**Calculated Fermi velocity and density of states near the Fermi level of crystals that contain niobium**

The table below lists the Fermi velocity and density of states near the Fermi level of 9 crystals that contain niobium, as calculated with PW91 in VASP 6.6.1. The structures used here are those obtained from a previous relaxation with PBEsol. Of the quantities listed, only the mean atomic mass is independent of the calculations, since it is fixed by the formula.

| crystal | mean atomic mass (u) | mean Fermi velocity (×10⁵ m/s) | DOS within 0.2 eV of the Fermi level (states/eV per atom) |
|---|---|---|---|
| TaNbC2 (R-3m) | 74.5 | 7.5 | 0.34 |
| NbSiGeC (P3m1) | 51.4 | 5.8 | 0.35 |
| ZrNbN2 (P-6m2) | 53.0 | 4.2 | 0.38 |
| NbMoN2 (P-3m1) | 54.2 | 6.1 | 0.39 |
| TiNbGe2 (Cmmm) | 71.5 | 4.0 | 0.58 |
| Nb2GaRh (Pmmm) | 89.6 | 4.7 | 0.61 |
| NbMnAs2 (P-3m1) | 74.4 | 2.9 | 0.63 |
| Nb2CN (P3m1) | 53.0 | 3.7 | 0.69 |
| TaNbC2 (P-6m2) | 74.5 | 3.6 | 0.81 |

At the extremes of the table are TaNbC2 (P-6m2), whose density of states near the Fermi level of 0.81 states/eV per atom is the highest density of states near the Fermi level listed, and TaNbC2 (R-3m), whose density of states near the Fermi level of 0.34 states/eV per atom is the lowest density of states near the Fermi level. A higher Fermi velocity is, for the most part, accompanied by a lower density of states near the Fermi level. NbMoN2 departs from this tendency. Its Fermi velocity is higher than that of NbSiGeC (6.1 ×10⁵ m/s against 5.8 ×10⁵ m/s), yet its density of states near the Fermi level is higher (0.39 states/eV per atom against 0.35 states/eV per atom).